For 6 crystals of space group P-6m2, the table gives the band gaps as obtained from PBE+D3(BJ) calculations carried out with GPAW 26.7.0 with local orbitals. The column with the mean atomic mass is taken from the formula of each crystal rather than computed.

```
crystal,mean atomic mass (u),band gap (eV)
AlB5N6,13.76,2.424
AlB5P6,22.24,0.000
AlB5As6,44.21,0.000
GaS,50.89,1.554
Ga2TeSe,86.50,0.185
InSe,96.90,0.301
```

The band gap does not follow the mean atomic mass in any recognisable way here.